# Maximum shift of a host atom and maximum gap near the Fermi level, mercury vacancies

Entries: 6 mercury vacancies. For each, maximum shift of a host atom and maximum gap near the Fermi level as calculated with PBE (VASP).

```
crystal	crystal structure	defect	max. shift of a host atom (Å)	max. gap near the Fermi level (eV)
Li2HgI4	P-42m	Hg vacancy, cell of 27 atoms	0.8	1.913
Ba2ZnHgO4	P4/mmm	Hg vacancy, +2% biaxial strain in the (001) plane, cell of 31 atoms	0.5	0.980
HgCdTe2	P1	Hg vacancy (2-fold site), cell of 23 atoms	1.0	0.661
ZnHgS2	P3m1	Hg vacancy (site 3 of 3), cell of 35 atoms	0.3	0.375
Cd2HgTe3	I-4m2	Hg vacancy, cell of 29 atoms	0.2	0.367
ZnHgTeS	R3m	Hg vacancy, cell of 27 atoms	0.2	0.306
```

In most rows a larger maximum shift of a host atom goes with a larger maximum gap near the Fermi level. The Hg vacancy in HgCdTe2 and the Hg vacancy in Li2HgI4 go against the trend. Maximum shift of a host atom: 1.0 Å and 0.8 Å. Maximum gap near the Fermi level: 0.661 eV and 1.913 eV, so the maximum gap near the Fermi level of the Hg vacancy in HgCdTe2 is smaller.